# Table of change in volume per atom, distance to the site's neighbours and substitution energy for titanium-doped crystals

The table lists the change in volume per atom, distance to the site's neighbours and substitution energy of 15 titanium-doped crystals, calculated with PBE in VASP.

\begin{tabular}{lrrrrr}
\hline
crystal & crystal structure & defect & change in volume (\%) & mean distance to neighbours (Å) & substitution energy (eV) \\
\hline
ZrHf2BC2 & P3m1 & Ti-doped, cell of 24 atoms & -1.71 & 2.312 & 0.355 \\
Sc5InN6 & Cmmm & Ti-doped, cell of 24 atoms & -1.70 & 2.184 & 0.585 \\
ScAlN2 & Cm & Ti-doped, cell of 24 atoms & -1.43 & 1.978 & 1.193 \\
HfTa2C3 & P-3m1 & Ti-doped, cell of 24 atoms & -1.39 & 2.252 & 0.340 \\
Cs2SnI6 & Fm-3m & Ti-doped, cell of 36 atoms & -1.36 & 2.779 & -1.971 \\
Y3Sc2AlN6 & P3m1 & Ti-doped, cell of 36 atoms & -1.36 & 2.206 & 0.434 \\
Ba2ZrSnO6 & Fm-3m & Ti-doped, cell of 40 atoms & -1.34 & 2.028 & -4.227 \\
GaInSbAs & R3m & Ti-doped, cell of 28 atoms & -1.00 & 2.594 & 0.467 \\
Zr2HCl & P-4m2 & Ti-doped, cell of 32 atoms & -0.97 & 1.879 & 0.340 \\
TaVC2 & R-3m & Ti-doped, cell of 28 atoms & -0.82 & 2.177 & -0.840 \\
TaNbCN & R3m & Ti-doped, cell of 28 atoms & -0.81 & 2.214 & -1.146 \\
HfIr3 & Cu3Au type & Ti-doped, cell of 32 atoms & -0.79 & 2.759 & 0.418 \\
ZrHf3O8 & P-4m2 & Ti-doped, cell of 48 atoms & -0.64 & 1.892 & 1.398 \\
HfNbC2 & Pmmm & Ti-doped, +0.8\% biaxial strain in the (100) plane, cell of 32 atoms & -0.57 & 2.248 & 0.347 \\
TaNb3Al12 & Pmmm & Ti-doped, cell of 32 atoms & -0.03 & 2.821 & 0.115 \\
\hline
\end{tabular}

Of all entries, Ti-doped TaNb3Al12 has the largest change in volume per atom (-0.03 %) and Ti-doped ZrHf2BC2 the smallest change in volume per atom (-1.71 %). The change in volume per atom says little about the substitution energy in this set of crystals.

The energies given are for neutral defects whose atoms are exchanged with the pure elements.